The table below lists the Debye temperature, longitudinal speed of sound, Young's modulus and product of resistivity and mean free path of 7 crystals of the CsCl type, calculated with PBE in GPAW.

\begin{tabular}{lrrrr}
\hline
crystal & elastic Debye temperature (K) & longitudinal speed of sound (km/s) & Young's modulus (GPa) & resistivity × mean free path (×10⁻¹⁶ Ω m²) \\
\hline
AlRu & 510 & 6.64 & 269.9 & 5.6 \\
AlRh & 463 & 6.25 & 227.7 & 17.0 \\
TiCo & 457 & 6.26 & 186.6 & 8.3 \\
WMo & 404 & 5.64 & 353.0 & 7.3 \\
YCu & 285 & 4.38 & 87.1 & 11.6 \\
LuAu & 198 & 3.24 & 102.3 & 11.7 \\
KNa & 129 & 2.85 & 5.4 & 22.8 \\
\hline
\end{tabular}

With a product of resistivity and mean free path of 22.8 ×10⁻¹⁶ Ω m², KNa stands at the top of the set. AlRu stands at the bottom, with 5.6 ×10⁻¹⁶ Ω m². The data suggest an inverse tendency: where the product of resistivity and mean free path is larger, the Young's modulus is usually lower. One departure from the trend concerns AlRh and YCu. With 17.0 ×10⁻¹⁶ Ω m² against 11.6 ×10⁻¹⁶ Ω m², AlRh has the larger product of resistivity and mean free path, but its Young's modulus (227.7 GPa) is higher than that of YCu (87.1 GPa).